The elastic constant C44, elastic constant C11, elastic constant C12 and Poisson's ratio tabulated here were calculated for 8 elemental crystals. The calculations used PW91 and were run in GPAW 26.7.0.

| crystal | C44 (GPa) | C11 (GPa) | C12 (GPa) | Poisson's ratio |
|---|---|---|---|---|
| Te (P3_221) | 30 | 31.16 | 8 | 0.2185 |
| Li (bcc) | 11 | 14.87 | 13 | 0.3582 |
| Sn (diamond) | 26 | 56.16 | 27 | 0.2642 |
| Ge (diamond) | 53 | 103.80 | 38 | 0.2074 |
| Si (diamond) | 75 | 153.46 | 57 | 0.2145 |
| Ti (fcc) | 59 | 129.91 | 99 | 0.3569 |
| Mo (bcc) | 97 | 452.55 | 160 | 0.3061 |
| Ta (bcc) | 71 | 264.49 | 161 | 0.3561 |

The Poisson's ratio ranges from 0.2074 for Ge up to 0.3582 for Li. No clear relationship between the Poisson's ratio and the elastic constant C12 emerges from this table. Li and Ta are practically level in Poisson's ratio, with 0.3582 and 0.3561, yet their elastic constant C12 differs clearly, being 13 GPa for the former and 161 GPa for the latter.